For 10 crystals that contain sulfur, the longitudinal speed of sound and elastic constant C13 were calculated with PBE using VASP 6.6.1, and the results are collected in the table below.

| crystal | structure | longitudinal speed of sound (km/s) | C13 (GPa) |
|---|---|---|---|
| Ge2SeS | P4/mmm | 4.96 | 9 |
| ScAgS2 | R3m | 4.82 | 49 |
| Zn4TeSeS2 | P-4m2 | 4.48 | 46 |
| Zn2TeS | R3m | 4.22 | 30 |
| CdSnSeS | P4/mmm | 3.97 | 28 |
| Cd2SeS | P-4m2 | 3.76 | 43 |
| Mg2HgTe2S | P3m1 | 3.46 | 25 |
| Cd3Te2S | I-4m2 | 3.34 | 34 |
| HfTl2As2S6 | P-3 | 2.93 | 14 |
| ZnHg2Te2S | P3m1 | 2.70 | 28 |

Of the crystals in the table, Ge2SeS has the highest longitudinal speed of sound (4.96 km/s) and ZnHg2Te2S the lowest longitudinal speed of sound (2.70 km/s). For this set of crystals, the elastic constant C13 neither rises nor falls consistently with the longitudinal speed of sound.